# Table of Poisson's ratio, mean nearest-neighbour distance and shear modulus for crystals that contain vanadium

This table contains 17 crystals that contain vanadium with their Poisson's ratio, mean nearest-neighbour distance and shear modulus, calculated with PET-OMat-S in UPET 0.3.1.

| crystal | structure | Poisson's ratio | mean nearest-neighbour distance (Å) | shear modulus (GPa) |
|---|---|---|---|---|
| LiVTe2 | R-3m | 0.32 | 2.830 | 13 |
| Ti2TaVSi4Ge4 | C222 | 0.21 | 2.569 | 101 |
| ZrV2W3Si3 | Amm2 | 0.30 | 2.530 | 96 |
| Ti2VMoSi8 | C222 | 0.20 | 2.504 | 124 |
| V12Si2GeSn | Fm-3 | 0.35 | 2.396 | 54 |
| Zr3VC4 | Pm-3m | 0.21 | 2.297 | 162 |
| BaSrVSbO6 | F-43m | 0.34 | 2.187 | 53 |
| ZrHfV2N4 | Cmmm | 0.26 | 2.185 | 135 |
| ZrVN2 | Pmm2 | 0.24 | 2.155 | 162 |
| ZrTiVC2 | R3m | 0.32 | 2.136 | 67 |
| Ti5VN6 | C2/m | 0.26 | 2.093 | 152 |
| Hf2TiVN4 | P4mm | 0.27 | 2.087 | 134 |
| HfV3C4 | C2/m | 0.24 | 2.078 | 163 |
| VCr3N4 | Pmmm | 0.33 | 2.048 | 110 |
| TaNbV2O8 | Imm2 | 0.32 | 1.990 | 82 |
| NbVN2 | P3m1 | 0.43 | 1.933 | 30 |
| YScV2O8 | I-4 | 0.34 | 1.847 | 52 |

A higher Poisson's ratio mostly goes with a lower shear modulus. V12Si2GeSn and LiVTe2 do not follow this tendency. The Poisson's ratio of V12Si2GeSn is higher (0.35 vs. 0.32), yet its shear modulus is higher than that of LiVTe2 (54 GPa vs. 13 GPa). Some of these crystals exist only on paper. Calculations of this kind cannot show which of them can be made.